**The density, mean nearest-neighbour distance and band gap of crystals of space group R-3m**

The table lists the density, mean nearest-neighbour distance and band gap of 10 crystals of space group R-3m. All values were calculated with rSCAN in VASP 6.6.1.

<table>
<tr><th>crystal</th><th>density (g/cm³)</th><th>mean nearest-neighbour distance (Å)</th><th>band gap (eV)</th></tr>
<tr><td>SiGe</td><td>3.90</td><td>2.3752</td><td>0.63</td></tr>
<tr><td>HfTiC2</td><td>9.22</td><td>2.2252</td><td>0.00</td></tr>
<tr><td>CaGeS2</td><td>3.38</td><td>2.7749</td><td>1.89</td></tr>
<tr><td>CaPbS2</td><td>5.20</td><td>2.8886</td><td>2.13</td></tr>
<tr><td>ReB3</td><td>10.00</td><td>1.8311</td><td>0.00</td></tr>
<tr><td>CaSnS2</td><td>3.84</td><td>2.8704</td><td>1.53</td></tr>
<tr><td>Hf2CN</td><td>13.31</td><td>2.2584</td><td>0.00</td></tr>
<tr><td>Sb</td><td>6.36</td><td>2.9267</td><td>0.00</td></tr>
<tr><td>TiTaC2</td><td>9.87</td><td>2.1940</td><td>0.00</td></tr>
<tr><td>ZrGeO4</td><td>6.30</td><td>2.0266</td><td>2.01</td></tr>
</table>

Look at the density and the band gap side by side. Where the density is higher, the band gap is mostly smaller. One exception is CaPbS2 against CaGeS2. CaPbS2 has the higher density (5.20 g/cm³ against 3.38 g/cm³). Yet its band gap is larger: 2.13 eV against 1.89 eV. The series CaGeS2 1.89 eV, CaSnS2 1.53 eV, CaPbS2 2.13 eV replaces one element by the next one down its group. The band gap shows no steady trend along it.